**Calculated formation energy, volume per atom and density of crystals of space group P2/m**

The entries of the following table give the formation energy, volume per atom and density of 7 crystals of space group P2/m, as computed with PBE+D3(BJ) in VASP. The mean atomic mass listed in the table is obtained from the formula, not from the calculations.

```
crystal     formation energy (eV/atom)  volume per atom (Å³)  density (g/cm³)  mean atomic mass (u)
ZrPtAs2Cl2                       -0.47                 21.29             6.59                    85
HfSn3S8                          -0.79                 22.39             4.89                    66
VPtTe4                           -0.27                 24.70             8.48                   126
NbPtTe4                          -0.24                 25.69             8.60                   133
NiSbTe4                          -0.11                 25.90             7.38                   115
TaPtTe4                          -0.21                 26.00             9.43                   148
ScSbTeSe2                        -0.83                 26.81             5.60                    90
```

The formation energy ranges from -0.83 eV/atom for ScSbTeSe2 to -0.11 eV/atom for NiSbTe4. On the whole, the formation energy follows the density, with crystals of higher density mostly showing a higher formation energy.

A counterexample is provided by NbPtTe4, whose density of 8.60 g/cm³ is higher than the 7.38 g/cm³ of NiSbTe4, while its formation energy of -0.24 eV/atom is lower than that of NiSbTe4, which is -0.11 eV/atom. For VPtTe4 -0.27 eV/atom, NbPtTe4 -0.24 eV/atom, TaPtTe4 -0.21 eV/atom, each step down the group of the varying element raises the formation energy. For the 4 crystals that contain platinum, the formation energy averages -0.30 eV/atom. The remaining entries average -0.58 eV/atom.